We calculate the density and mean nearest-neighbour distance of 7 crystals that contain caesium with SevenNet-0, using SevenNet 0.13.0, and collect the results in the table below. The mean atomic mass needs no calculation, since the formula fixes it.

```json
[
  {"crystal": "CsRb3Li2In2Cl12", "structure": "R3m", "density (g/cm³)": 3.08, "mean nearest-neighbour distance (Å)": 2.77, "mean atomic mass (u)": 53},
  {"crystal": "Cs2PtBr6", "structure": "Fm-3m", "density (g/cm³)": 4.71, "mean nearest-neighbour distance (Å)": 2.82, "mean atomic mass (u)": 104},
  {"crystal": "CsRbSnBr2Cl4", "structure": "I-4m2", "density (g/cm³)": 3.37, "mean nearest-neighbour distance (Å)": 2.81, "mean atomic mass (u)": 71},
  {"crystal": "Cs2LiCoF6", "structure": "R-3m", "density (g/cm³)": 4.59, "mean nearest-neighbour distance (Å)": 2.17, "mean atomic mass (u)": 45},
  {"crystal": "CsNbSe3", "structure": "cubic perovskite", "density (g/cm³)": 5.42, "mean nearest-neighbour distance (Å)": 2.82, "mean atomic mass (u)": 93},
  {"crystal": "CsRb3Br2Cl2", "structure": "I4/mmm", "density (g/cm³)": 3.06, "mean nearest-neighbour distance (Å)": 3.42, "mean atomic mass (u)": 78},
  {"crystal": "Cs3CdBr5", "structure": "I4/mcm", "density (g/cm³)": 3.84, "mean nearest-neighbour distance (Å)": 3.13, "mean atomic mass (u)": 101}
]
```

The mean nearest-neighbour distance ranges from 2.17 Å for Cs2LiCoF6 to 3.42 Å for CsRb3Br2Cl2. Most crystals that have a higher mean atomic mass also show a larger mean nearest-neighbour distance. Compare Cs2PtBr6 with CsRb3Br2Cl2: Cs2PtBr6 has the higher mean atomic mass, 104 u against 78 u, while its mean nearest-neighbour distance of 2.82 Å is smaller than the 3.42 Å of CsRb3Br2Cl2.